Survey of crystals of space group I-42m that contain tellurium with respect to lattice parameter a and density

The table below lists the lattice parameter a and density of 8 crystals of space group I-42m that contain tellurium, calculated with PET-MAD-S 1.6 in UPET 0.3.1. The mean atomic mass is obtained from the composition and does not depend on the calculations.

```
crystal      a (Å)  density (g/cm³)  mean atomic mass (u)
ZnCu2SiTe4  5.9703            5.693                 91.37
TiCdCu2Te4  6.1381            5.720                 99.72
GaIn3Te4    8.5141            6.005                115.57
CdAu2SiTe4  6.3267            7.038                130.60
Tl2CdSnTe4  8.6061            7.044                143.78
CdAu2SnTe4  6.4680            7.083                141.93
CdAu2GeTe4  6.3643            7.151                136.17
Hg4TeS3     6.0983            7.538                128.27
```

There is a general tendency for the lattice parameter a to be larger in crystals with a higher mean atomic mass. The tendency does not hold for CdAu2SiTe4 and GaIn3Te4: with 130.60 u the mean atomic mass of CdAu2SiTe4 is higher than the 115.57 u of GaIn3Te4, while the lattice parameter a of CdAu2SiTe4, 6.3267 Å, is smaller than that of GaIn3Te4, 8.5141 Å. Descending one group of the periodic table gives the series CdAu2SiTe4 6.3267 Å, CdAu2GeTe4 6.3643 Å, CdAu2SnTe4 6.4680 Å. The lattice parameter a increases steadily along it. Of the crystals in the table, Tl2CdSnTe4 has the largest lattice parameter a at 8.6061 Å, and ZnCu2SiTe4 the smallest at 5.9703 Å.